## Calculated volume per atom, band gap and formation energy of crystals that contain strontium

For this numerical experiment the volume per atom, band gap and formation energy of 11 crystals that contain strontium were calculated with PBE, using the unnamed code, and the results are collected in the following table. Unlike the other columns, the mean atomic mass was not calculated but derived from the formula of each crystal. Measured band gaps are usually larger than those calculated with PBE. Measured volumes are usually slightly smaller than those from PBE, so the densities computed here are likely slightly too low.

\begin{tabular}{lrrrr}
\hline
crystal & volume per atom (Å³) & mean atomic mass (u) & band gap (eV) & formation energy (eV/atom) \\
\hline
SrTa3C6 (R3m) & 12.575 & 70.25 & 0.00 & 0.1170 \\
Sr3YSi8 (R32) & 22.774 & 48.04 & 0.00 & -0.3441 \\
BaSrPd4As4 (C2/m) & 21.061 & 95.03 & 0.00 & -0.7610 \\
SrRuO3 (cubic perovskite) & 12.448 & 47.34 & 0.00 & -1.7497 \\
SrSn2PbO6 (Pmn2\_1) & 13.870 & 62.82 & 1.24 & -1.7801 \\
SrHfSnPbO6 (Pmmm) & 14.144 & 68.80 & 3.25 & -2.3248 \\
Sr2HfPbO6 (Fm-3m) & 14.923 & 65.69 & 2.32 & -2.4372 \\
SrTi2PbO6 (I-42m) & 12.335 & 48.65 & 1.95 & -2.7075 \\
Sr2ZrSnO6 (P4/mcc) & 13.938 & 48.12 & 3.17 & -2.7435 \\
Sr4Ti3O10 (I4/mmm) & 12.904 & 38.47 & 1.85 & -3.1057 \\
SrHfO3 (Imma) & 13.989 & 62.82 & 4.03 & -3.3278 \\
\hline
\end{tabular}

Averaged over the 8 crystals that contain oxygen, the band gap comes to 2.23 eV, compared with 0.00 eV for the others. A general tendency emerges from the data, in that a lower formation energy is usually found in crystals with a larger band gap. Not all crystals follow the trend, as SrHfSnPbO6 and Sr4Ti3O10 show. The band gap is larger for SrHfSnPbO6 (3.25 eV versus 1.85 eV), but the formation energy of SrHfSnPbO6, −2.3248 eV/atom, is higher than that of Sr4Ti3O10, −3.1057 eV/atom.